### Density, Young's modulus and Poisson's ratio in a set of crystals that contain sodium

For 10 crystals that contain sodium, the density, Young's modulus and Poisson's ratio were calculated with LDA using VASP, and the results are collected in the table below.

\begin{tabular}{lrrrr}
\hline
crystal & structure & density (g/cm³) & Young's modulus (GPa) & Poisson's ratio \\
\hline
NaAlSeS & R3m & 2.733 & 20.3 & 0.406 \\
NaAsF4 & R-3m & 4.051 & 75.9 & 0.331 \\
NaLaTi2O6 & Pmm2 & 5.205 & 264.5 & 0.286 \\
Na3Sb & Fm-3m & 3.233 & 33.7 & 0.285 \\
Cs2NaScF6 & Fm-3m & 4.696 & 68.1 & 0.281 \\
Na2Se & antifluorite & 2.833 & 41.8 & 0.257 \\
Na2S & antifluorite & 1.997 & 50.4 & 0.251 \\
NaF & rock salt & 3.052 & 94.7 & 0.248 \\
NaTaSeS & P-6m2 & 7.237 & 131.4 & 0.238 \\
NaYS2 & R-3m & 3.435 & 85.5 & 0.233 \\
\hline
\end{tabular}

As a rule, though not without exceptions, the crystals with a higher density are also those with a higher Young's modulus. One departure from the trend involves Cs2NaScF6 and NaF. The density is 4.696 g/cm³ for Cs2NaScF6 and 3.052 g/cm³ for NaF, whereas the Young's modulus is 68.1 GPa and 94.7 GPa respectively, so the Young's modulus of Cs2NaScF6 is lower despite its higher density. In terms of Young's modulus, NaLaTi2O6 (264.5 GPa) and NaAlSeS (20.3 GPa) mark the two ends of the range.